### Results for crystals that contain aluminium: maximum zone-centre phonon frequency without LO shift, minimum optical phonon frequency and minimum direct gap

For 7 crystals that contain aluminium, the maximum zone-centre phonon frequency without LO shift, minimum optical phonon frequency and minimum direct gap were calculated with RPBE, using VASP, and the results are collected in the table.

| crystal | structure | max. phonon at Γ, no LO shift (cm⁻¹) | min. optical phonon at Γ (cm⁻¹) | minimum direct gap (eV) |
|---|---|---|---|---|
| Ba2TaAlO6 | Fm-3m | 723.8 | 128.54 | 3.5 |
| Al3As2P | I-4m2 | 410.8 | 94.54 | 1.9 |
| ScAlN2 | P4/mmm | 604.0 | 115.25 | 0.8 |
| GaAlAs2 | P-4m2 | 351.6 | 87.90 | 0.8 |
| AlInAsP | P3m1 | 352.5 | 70.54 | 0.6 |
| AlBAsN | R3m | 826.0 | 156.77 | 0.6 |
| Al2SbP | R3m | 397.8 | 77.08 | 0.4 |

The minimum optical phonon frequency and the maximum zone-centre phonon frequency without LO shift move mostly in the same direction: a higher minimum optical phonon frequency usually goes with a higher maximum zone-centre phonon frequency without LO shift. GaAlAs2 and AlInAsP go against this tendency: GaAlAs2 has the higher minimum optical phonon frequency (87.90 cm⁻¹ against 70.54 cm⁻¹), yet its maximum zone-centre phonon frequency without LO shift is lower, 351.6 cm⁻¹ against 352.5 cm⁻¹.